We report the density of states near the Fermi level and defect formation energy of 7 indium vacancies. The values were obtained from r2SCAN calculations in VASP 6.6.1.

\begin{tabular}{lrrrr}
\hline
crystal & crystal structure & defect & DOS within 0.4 eV of the Fermi level (states/eV per atom) & defect formation energy (eV) \\
\hline
AlInIr6 & P4/mmm & In vacancy, cell of 31 atoms & 0.93 & 2.10 \\
LaIn3 & Cu3Au type & In vacancy, cell of 31 atoms & 0.47 & 0.67 \\
In5CuSe8 & F-43m & In vacancy (4-fold site), cell of 27 atoms & 0.58 & 3.42 \\
In2Au2BiSb & P-4m2 & In vacancy (site 2 of 2), cell of 23 atoms & 0.41 & 0.99 \\
In3Cu8Ag & R3m & In vacancy (next to 1 Ag, 12 Cu and 3 In), cell of 35 atoms & 0.34 & 1.03 \\
Li3In & I4/mmm & In vacancy, cell of 31 atoms & 0.36 & 0.25 \\
Al3In3P2N4 & P3m1 & In vacancy (site 2 of 3), cell of 35 atoms & 0.11 & -0.22 \\
\hline
\end{tabular}

A higher defect formation energy generally goes with a higher density of states near the Fermi level, although not in every case. A departure from this pattern appears for the In vacancy in In3Cu8Ag and the In vacancy in LaIn3. The defect formation energy is higher for the In vacancy in In3Cu8Ag (1.03 eV) than for the In vacancy in LaIn3 (0.67 eV), yet the density of states near the Fermi level is lower for the In vacancy in In3Cu8Ag (0.34 states/eV per atom) than for the In vacancy in LaIn3 (0.47 states/eV per atom). Across the table, the density of states near the Fermi level spans from 0.11 states/eV per atom for the In vacancy in Al3In3P2N4 up to 0.93 states/eV per atom for the In vacancy in AlInIr6. We consider neutral defects only. Their energies are computed for atoms exchanged with the pure elements.